The table lists mean nearest-neighbour distance and surface energy for 9 films with (10-10) faces, all computed with PBE in Quantum ESPRESSO.

```
crystal         crystal structure    film  mean nearest-neighbour distance (Å)  surface energy (J/m²)
Al2InN3(10-10)              P-3m1   5.2 Å                               1.8999                  2.602
ScInN2(10-10)                R-3m   4.7 Å                               2.0873                  2.350
AlN(10-10)               wurtzite  10.9 Å                               1.8500                  2.116
BN(10-10)                wurtzite  15.5 Å                               1.5298                  1.934
CoCu(10-10)             NiAs type   6.5 Å                               2.4434                  1.749
Zn(10-10)                     hcp  13.8 Å                               2.6558                  0.595
NiTe2(10-10)            CdI2 type  13.3 Å                               2.5592                  0.444
Pb6SeS5(10-10)              P-3m1   7.4 Å                               2.7479                  0.327
K3I2Br(10-10)               P-3m1   8.6 Å                               3.2956                  0.218
```

Crystals with a larger mean nearest-neighbour distance mostly have a lower surface energy. An exception: Al2InN3(10-10) has a larger mean nearest-neighbour distance than BN(10-10) (1.8999 Å, 1.5298 Å), and still its surface energy is higher (2.602 J/m², 1.934 J/m²). K3I2Br(10-10) has the largest mean nearest-neighbour distance (3.2956 Å), BN(10-10) the smallest (1.5298 Å).